### Calculated formation energy and density of states near the Fermi level for crystals of space group Cmmm that contain molybdenum

The table below lists the formation energy and density of states near the Fermi level of 9 crystals of space group Cmmm that contain molybdenum, calculated with PBE in ABINIT.

```
crystal,formation energy (eV/atom),DOS within 0.2 eV of the Fermi level (states/eV per atom)
Al4RuMo,-0.345,0.93
TiMo3,-0.061,0.90
AgMo,0.509,0.73
AgMo3,0.246,0.69
WMo,0.000,0.53
W2Mo,-0.004,0.52
NbMo3,-0.056,0.51
W5Mo,0.003,0.50
TaMo3,-0.068,0.48
```

For the crystals considered here, the formation energy and the density of states near the Fermi level vary largely independently of each other. The highest formation energy in the table belongs to AgMo (0.509 eV/atom), whereas the lowest formation energy is found for Al4RuMo (−0.345 eV/atom).